**Effective electron mass and mean nearest-neighbour distance of crystals that contain aluminium**

The values in the table are computed ones: the effective electron mass and mean nearest-neighbour distance of 8 crystals that contain aluminium, from PBEsol runs in VASP.

```
crystal,structure,electron mass (mₑ),mean nearest-neighbour distance (Å)
La2AlGaO6,I4/m,0.59,2.022
YAlGaN3,Cm,0.62,1.969
AlInHgTe4,I-4,0.10,2.691
AlInSe2,Pmn2_1,0.21,2.504
AlGa2SbAs2,C2,0.04,2.490
AlIn3N4,C2/m,0.12,2.158
AlIn2Cu3O6,P-3m1,0.55,1.901
Y2ScAlN4,Cmmm,0.18,2.222
```

Among these crystals, AlIn2Cu3O6 has the smallest mean nearest-neighbour distance, 1.901 Å, while AlInHgTe4 has the largest mean nearest-neighbour distance, 2.691 Å. If you compare two crystals from the table, the one with the larger effective electron mass usually has the smaller mean nearest-neighbour distance. An example that breaks the trend is AlInSe2, which has a larger effective electron mass than AlIn3N4 (0.21 mₑ and 0.12 mₑ) but a mean nearest-neighbour distance that is larger (2.504 Å and 2.158 Å).